## Values of work function and density of states near the Fermi level for films with (100) faces that contain germanium

For 15 films with (100) faces that contain germanium, the table gives the work function and density of states near the Fermi level, all calculated in SIESTA at the PBEsol level.

```
crystal,crystal structure,film,work function (eV),DOS within 0.2 eV of the Fermi level (states/eV per atom)
HfNiSiGe(100),Pmn2_1,7.8 Å,4.07,0.4
Pd2W5Si5Ge3(100),–,"8 Å, Pd at the surface",4.46,0.7
WSiGe(100),–,"8 Å, Ge at the surface",4.72,0.5
TiMoSi2Ge2(100),C2,4.2 Å,4.51,0.5
NiPtSiGe(100),Pmn2_1,8.7 Å,4.76,0.5
Si3Ge2C(100),Imm2,5.4 Å,4.88,0.4
CoGe(100),C2/m,11.4 Å,4.28,0.7
Ti3AlGaGe(100),–,"8 Å, Ge at the surface",3.69,1.0
Pt2SiGe(100),Pmn2_1,5.4 Å,4.72,0.4
Si3GeC2(100),Imm2,4.8 Å,5.11,0.5
Ti2SiGe(100),C2/m,8.7 Å,3.49,0.8
VGeO4(100),Cmmm,9.5 Å,6.30,0.3
Ga13W6Ge2(100),–,"14 Å, Ge at the surface",4.39,0.5
TiNiGe2(100),Pmn2_1,5.8 Å,4.38,0.8
SrFePdGe2(100),I-4m2,8.5 Å,3.58,0.6
```

VGeO4(100) comes out on top for work function with 6.30 eV, while Ti2SiGe(100) sits at the bottom with 3.49 eV. Crystals with a larger work function tend to have a lower density of states near the Fermi level. Compare Pd2W5Si5Ge3(100) with HfNiSiGe(100). Although the work function of Pd2W5Si5Ge3(100) is larger (4.46 eV against 4.07 eV), its density of states near the Fermi level is higher, at 0.7 states/eV per atom against 0.4 states/eV per atom. A further case is Si3GeC2(100) compared with Pt2SiGe(100). With 5.11 eV against 4.72 eV, the work function of Si3GeC2(100) is larger, yet its density of states near the Fermi level is higher: 0.5 states/eV per atom for Si3GeC2(100) and 0.4 states/eV per atom for Pt2SiGe(100). With a work function of 4.39 eV for Ga13W6Ge2(100) and 4.38 eV for TiNiGe2(100), the two are almost level, yet their values of density of states near the Fermi level differ clearly, at 0.5 states/eV per atom and 0.8 states/eV per atom. For the 4 crystals that contain titanium, the mean work function comes to 4.02 eV. The remaining crystals average 4.66 eV.